# Computed mean nearest-neighbour distances for crystals of space group Cm

We report here the mean nearest-neighbour distances of 16 crystals of space group Cm, as calculated at the PET-OMat-S+D3(BJ) level in UPET 0.3.1. It should be borne in mind that the mean atomic mass is determined by the formula and not by the calculations.

| crystal | mean nearest-neighbour distance (Å) | mean atomic mass (u) |
|---|---|---|
| MgCdBr2Cl2 | 2.5995 | 61.2 |
| ScAl2Ga2N5 | 2.0430 | 30.8 |
| WMo2Se3S3 | 2.4392 | 78.8 |
| Zr2Se3S | 2.6212 | 75.2 |
| Mo4Te3S5 | 2.4737 | 77.2 |
| Cd3HgS4 | 2.5421 | 83.3 |
| MgCdSn2O6 | 2.0439 | 47.0 |
| ZrHfSeS3 | 2.5603 | 74.1 |
| Sc2GaIn2N5 | 2.2097 | 45.9 |
| GaIn5Te3Se3 | 2.6540 | 105.3 |
| Al3Ga3Sb2As4 | 2.4865 | 69.4 |
| ScAlN2 | 2.0772 | 25.0 |
| MgZn3O4 | 1.9784 | 35.6 |
| Mg3Zn5O8 | 1.9802 | 33.0 |
| Zr2HfTiO8 | 2.0120 | 44.7 |
| ScAlInN3 | 1.9864 | 38.1 |

In general, the mean atomic mass tends to be higher where the mean nearest-neighbour distance is larger. This tendency is not without exceptions. MgCdBr2Cl2 has a larger mean nearest-neighbour distance than WMo2Se3S3 (2.5995 Å against 2.4392 Å), yet its mean atomic mass is lower (61.2 u against 78.8 u). Values of the mean nearest-neighbour distance range from 1.9784 Å for MgZn3O4 to 2.6540 Å for GaIn5Te3Se3.